For 6 crystals of two elements, we calculated the density and minimum optical phonon frequency with PBE, running the unnamed code. Here is what came out. The mean atomic mass is given by the formula of each crystal and is not an output of the calculations.

<table>
<tr><th>crystal</th><th>structure</th><th>mean atomic mass (u)</th><th>density (g/cm³)</th><th>min. optical phonon at Γ (cm⁻¹)</th></tr>
<tr><td>ScAg2</td><td>I4/mmm</td><td>87</td><td>7.585</td><td>119</td></tr>
<tr><td>Al3O4</td><td>Imma</td><td>21</td><td>3.491</td><td>-290</td></tr>
<tr><td>MgAg3</td><td>P6_3/mmc</td><td>87</td><td>8.025</td><td>64</td></tr>
<tr><td>SnO2</td><td>P6_222</td><td>50</td><td>3.592</td><td>-90</td></tr>
<tr><td>Si7Sn</td><td>R3</td><td>39</td><td>3.287</td><td>94</td></tr>
<tr><td>VO2</td><td>P4_2/mnm</td><td>28</td><td>4.619</td><td>-265</td></tr>
</table>

As a rough rule here, the higher the minimum optical phonon frequency, the higher the mean atomic mass. A case that breaks the pattern is Si7Sn next to MgAg3. Its minimum optical phonon frequency is higher, 94 cm⁻¹ compared with 64 cm⁻¹, and still its mean atomic mass is lower, 39 u compared with 87 u. At the top end of the minimum optical phonon frequency column is ScAg2 (119 cm⁻¹), and at the bottom end is Al3O4 (-290 cm⁻¹).

A quick reading guide for the phonon table: negative values mark imaginary frequencies. Where one appears, the structure is not stable in this form.